The table lists 7 point defects in crystals that contain molybdenum with their outward shift of the neighbours, maximum shift of a host atom and defect formation energy. We calculate all values with MACE-MPA-0 in MACE 0.3.16.

| crystal | crystal structure | defect | mean outward shift of neighbours (Å) | max. shift of a host atom (Å) | defect formation energy (eV) |
|---|---|---|---|---|---|
| WMoN2 | P3m1 | N vacancy (next to 1 Mo and 3 W), cell of 35 atoms | -0.211 | 0.365 | 1.835 |
| ZrMoN2 | P-6m2 | Mo-on-Zr antisite, cell of 32 atoms | -0.058 | 0.536 | 2.143 |
| MnAl2Mo3 | P4mm | Mo vacancy (next to 5 Al, 1 Mn and 8 Mo), cell of 23 atoms | -0.034 | 0.082 | 1.761 |
| Ru6WMo | P-6m2 | W-on-Ru antisite (site 2 of 2), cell of 24 atoms | 0.017 | 0.069 | 0.551 |
| WMo | Imma | W-on-Mo antisite, cell of 36 atoms | 0.003 | 0.004 | 0.002 |
| TiTaMo2Si8 | C222 | Mo vacancy, cell of 23 atoms | -0.044 | 0.119 | 3.176 |
| NbW2Mo2 | I4mm | W vacancy (14-fold site), cell of 24 atoms | -0.012 | 0.042 | 3.130 |

The Mo-on-Zr antisite in ZrMoN2 has the largest maximum shift of a host atom in the table, at 0.536 Å. The W-on-Mo antisite in WMo has the smallest, at 0.004 Å. The table shows a trend. The outward shift of the neighbours is usually smaller in crystals whose maximum shift of a host atom is larger. An exception is the Mo-on-Zr antisite in ZrMoN2 against the N vacancy in WMoN2. Its maximum shift of a host atom is larger (0.536 Å against 0.365 Å), yet its outward shift of the neighbours is larger (-0.058 Å against -0.211 Å). The defects are neutral. Their energies are for atoms exchanged with the pure elements.